Crystals of two elements compared by electronic permittivity and band gap

Take 11 crystals of two elements. Their electronic permittivity and band gap were worked out with r2SCAN in the unnamed plane-wave code, and that is what the table shows. The crystal structures were relaxed beforehand with PBEsol, and these calculations start from those structures. Unlike the other columns, the mean atomic mass follows from the formula alone.

| crystal | structure | electronic relative permittivity | mean atomic mass (u) | band gap (eV) |
|---|---|---|---|---|
| SrTe | rock salt | 5.45 | 107.6 | 2.057 |
| AlSb | zinc blende | 10.14 | 74.4 | 1.495 |
| HfO2 | rutile | 4.37 | 70.2 | 4.607 |
| BeTe | wurtzite | 6.89 | 68.3 | 2.522 |
| La2O3 | P-3m1 | 4.48 | 65.2 | 4.233 |
| GaN | wurtzite | 5.42 | 41.9 | 2.348 |
| ZrO2 | P4_2/nmc | 5.10 | 41.1 | 4.599 |
| SiC | wurtzite | 6.58 | 20.0 | 2.658 |
| Si3N4 | P31c | 4.03 | 20.0 | 5.308 |
| Si3N4 | Fd-3m | 4.91 | 20.0 | 4.009 |
| Si3N4 | P6_3/m | 4.02 | 20.0 | 4.979 |

AlSb comes out with the highest electronic permittivity in the table, 10.14, while Si3N4 (P6_3/m) has the lowest, 4.02. If you sort by band gap, the electronic permittivities tend to drop as you go, so a larger band gap mostly goes with a lower electronic permittivity. Compare BeTe with SrTe. The band gap is larger for BeTe (2.522 eV against 2.057 eV), but the electronic permittivity of BeTe is higher (6.89 against 5.45). Comparing SiC with GaN gives another case that breaks the pattern, since SiC has the larger band gap, 2.658 eV compared with 2.348 eV, and yet its electronic permittivity of 6.58 is higher than the 5.42 of GaN.